**Single layers: mean nearest-neighbour distance and density of states near the Fermi level**

The 7 single layers in the table below were treated with LDA in GPAW, and their calculated mean nearest-neighbour distance and density of states near the Fermi level are listed.

```
crystal   mean nearest-neighbour distance (Å)  DOS within 0.2 eV of the Fermi level (states/eV per atom)
B2TeC                                  1.7783                                                        0.3
ScCuAsCl                               2.4218                                                        0.9
Ga2GeSe4                               2.5312                                                        0.2
WPI                                    2.5334                                                        0.7
NbSeO                                  2.2277                                                        1.2
SbI2                                   3.2476                                                        0.4
NbBiCl                                 2.6537                                                        0.5
```

At 3.2476 Å, the mean nearest-neighbour distance of SbI2 is the largest in the set. The smallest value, 1.7783 Å, belongs to B2TeC. We find no evident correlation between the density of states near the Fermi level and the mean nearest-neighbour distance across these crystals.